# Crystals that contain barium and their effective hole mass and band gap

The table lists the effective hole mass and band gap of 15 crystals that contain barium. We calculate all values with mBJ in VASP 6.6.1. The crystal structures come from an earlier relaxation with r2SCAN.

```
crystal     structure  hole mass (mₑ)  band gap (eV)
Ba6AsPN2        Fm-3m           0.513           0.68
BaHf2PbO6        I4mm           1.201           4.71
BaSr2Ti3O9      P-3m1           1.361           2.76
BaZrHfPbO6        I-4           1.367           4.42
BaSr2Hf3O9      P-3m1           1.507           5.17
BaMgZrHfO6        I-4           1.524           5.02
BaSr2Hf3O9     P4/mmm           1.542           5.15
BaCaSn2O6        Amm2           1.681           2.61
Ba2ZrSnO6      P4/mmm           1.775           3.62
BaZrAl2O6      P2_1/c           1.803           5.11
Ba2ScTaO6      P4/mmm           1.892           2.26
Ba3TiSn2O9     P4/mmm           2.071           2.53
BaTi2SnO6        Amm2           2.082           1.97
BaHfAl2O6      P4/mmm           2.453           3.35
BaHfSi3O9       P-6c2           3.711           7.26
```

The largest effective hole mass we find is that of BaHfSi3O9, 3.711 mₑ, and the smallest effective hole mass is that of Ba6AsPN2, 0.513 mₑ. The effective hole mass does not follow the band gap in any clear way here.